# Computed mean nearest-neighbour distance and density for crystals that contain carbon

Using PBE in VASP, we computed the mean nearest-neighbour distance and density of 17 crystals that contain carbon. The table summarizes what came out.

| crystal | mean nearest-neighbour distance (Å) | density (g/cm³) |
|---|---|---|
| ZrHf5C5N (Cm) | 2.303 | 11.71 |
| Zr3HfC4 (I4/mmm) | 2.342 | 8.03 |
| Zr3C2 (R3m) | 2.279 | 6.26 |
| Ga3Ni9C (P4/mmm) | 2.248 | 8.47 |
| Si5C7 (P1) | 1.732 | 3.32 |
| TaSi3C4 (P-43m) | 1.943 | 5.62 |
| Si4C (Imma) | 2.129 | 2.59 |
| Li3GeC2 (Imm2) | 1.882 | 2.11 |
| Ti2WSiC2 (P6_3mc) | 2.208 | 7.67 |
| Ta4NbC5 (R-3m) | 2.236 | 12.96 |
| Hg4CBr4 (I4/mmm) | 2.731 | 8.91 |
| Ru4Ge3C (R3) | 2.192 | 9.45 |
| Ti4SeC (I-4m2) | 2.178 | 4.64 |
| TlAgB4C4 (P2/m) | 1.744 | 5.30 |
| Si6SnC7 (I-4m2) | 1.923 | 3.92 |
| SiSnPbC (Pmm2) | 2.219 | 6.41 |
| Zr2Nb3CN4 (Immm) | 2.226 | 7.67 |

Of the crystals listed, Ta4NbC5 has the highest density (12.96 g/cm³) and Li3GeC2 has the lowest density (2.11 g/cm³). In most rows, a larger mean nearest-neighbour distance is paired with a higher density. Treat this as a tendency, not a rule. Zr3C2 and Ru4Ge3C go against this tendency. The mean nearest-neighbour distance of Zr3C2 (2.279 Å) is larger than that of Ru4Ge3C (2.192 Å), yet its density (6.26 g/cm³) is lower than the density of Ru4Ge3C (9.45 g/cm³). Group the rows into the 6 crystals that contain silicon and the rest. The first group has a mean density of 4.92 g/cm³, the second a mean of 7.77 g/cm³.